This entry collects bulk modulus and Young's modulus of 17 crystals that contain tellurium. We calculated everything with PET-MAD-S 1.6, using UPET 0.3.1.

```
crystal	bulk modulus (GPa)	Young's modulus (GPa)
Sc5GeTe4 (I4/m)	63.00	87.76
Zn7Te5SeS (Cm)	51.03	67.43
Be2Cd2Te3Se (R3m)	47.43	59.30
Cu2HgSiTe4 (I-4)	53.36	55.78
Ge4Te3Se (Pm)	30.60	54.15
Zn5Cd2Te7 (R3m)	43.76	52.32
InCuTe2 (R-3m)	57.21	51.08
Mg4TeSeS2 (P3m1)	48.07	48.26
Mg3Zn5Te8 (Cm)	41.71	45.84
ZnCdHgTe3 (P1)	41.45	43.43
ZnCd2HgTe2Se2 (Pm)	44.34	42.57
Cd2TeSe (P-4m2)	41.75	36.75
CsLaTe2 (R-3m)	23.57	36.33
Cd6Te3SeS2 (Cm)	44.84	35.26
Cd10Te8SeS (Cm)	39.98	34.39
Cd3HgPb2Te4Se2 (Cm)	31.03	31.75
Sb4Te4SeS (Pm)	19.53	29.62
```

The bulk modulus runs from 19.53 GPa for Sb4Te4SeS up to 63.00 GPa for Sc5GeTe4. Bulk modulus and Young's modulus tend to go up together here: where the bulk modulus is higher, the Young's modulus is mostly higher as well. Not every pair follows it. For Cd6Te3SeS2 the bulk modulus is 44.84 GPa and for Ge4Te3Se it is 30.60 GPa, but the Young's modulus of Cd6Te3SeS2 (35.26 GPa) is lower than that of Ge4Te3Se (54.15 GPa).